# Data set of silicon-doped crystals with substitution energy, distance to the site's neighbours and change in volume per atom

Each row holds one of 8 silicon-doped crystals, together with its substitution energy, distance to the site's neighbours and change in volume per atom. The values come from MACE-MPA-0 calculations run in MACE 0.3.16.

```
crystal,crystal structure,defect,substitution energy (eV),mean distance to neighbours (Å),change in volume (%)
Ti6AlInC2,P4/mmm,"Si-doped, cell of 40 atoms",-0.333,2.8729,-0.66
TaAlB4,Pmmm,"Si-doped, cell of 24 atoms",2.178,2.4055,0.40
Ga6SbAs3PN,Cm,"Si-doped, cell of 48 atoms",0.988,2.3780,-0.26
GaInCu2Se4,I-4,"Si-doped, cell of 32 atoms",1.269,2.3708,-0.47
Ga4PN3,P-43m,"Si-doped, cell of 32 atoms",1.919,2.3560,3.22
Sc3Ga2InN6,Cm,"Si-doped, cell of 48 atoms",-1.004,2.0473,-1.23
Mg2GeSnO6,R3,"Si-doped, cell of 40 atoms",-2.558,1.8545,-1.20
Na3BN2,P2_1/c,"Si-doped, cell of 24 atoms",2.033,1.6493,6.23
```

- The largest change in volume per atom in the table belongs to Si-doped Na3BN2, at 6.23 %, and the smallest to Si-doped Sc3Ga2InN6, at -1.23 %.
- As a tendency, change in volume per atom and substitution energy rise together. Entries with a larger change in volume per atom generally show a higher substitution energy.
- Not every pair follows this. Si-doped Ga6SbAs3PN has a larger change in volume per atom than Si-doped GaInCu2Se4, -0.26 % against -0.47 %, yet its substitution energy is lower: 0.988 eV against 1.269 eV.
- The 4 crystals that contain nitrogen have a mean change in volume per atom of 1.99 %. For the others, the mean is -0.48 %.

Defect energies refer to atoms exchanged with the pure elements, and every defect is neutral.